Using GPAW at the HSE06@PBE level, we calculated the minimum direct gaps of 9 crystals that contain germanium. The values are listed below. Before these calculations, all structures were relaxed using r2SCAN. Note the mean atomic mass column: it comes straight from the formula rather than from the calculations.

| crystal | minimum direct gap (eV) | mean atomic mass (u) |
|---|---|---|
| Ge6Sn2TeSe7 (Pm) | 0.57 | 84.60 |
| GeSnTe2 (Cm) | 0.74 | 111.63 |
| Si5Ge (P-3m1) | 1.74 | 35.51 |
| Zn2SiGeP4 (Pc) | 2.10 | 44.42 |
| GeSnC2 (Cm) | 2.81 | 53.84 |
| Zr3Ge3N8 (C2) | 2.89 | 43.12 |
| GeClF (P4/nmm) | 4.00 | 42.36 |
| GeC (P3m1) | 4.18 | 42.32 |
| Si4GeSnN8 (Pm) | 4.36 | 29.70 |

The largest minimum direct gap here is that of Si4GeSnN8, 4.36 eV, and the smallest is found for Ge6Sn2TeSe7, 0.57 eV. If the crystals are compared in pairs, the one with the larger minimum direct gap usually has the lower mean atomic mass. Zr3Ge3N8 and Si5Ge go against this tendency. The minimum direct gap is larger for Zr3Ge3N8 (2.89 eV) than for Si5Ge (1.74 eV), whereas the mean atomic mass of Zr3Ge3N8, 43.12 u, is higher than that of Si5Ge, 35.51 u.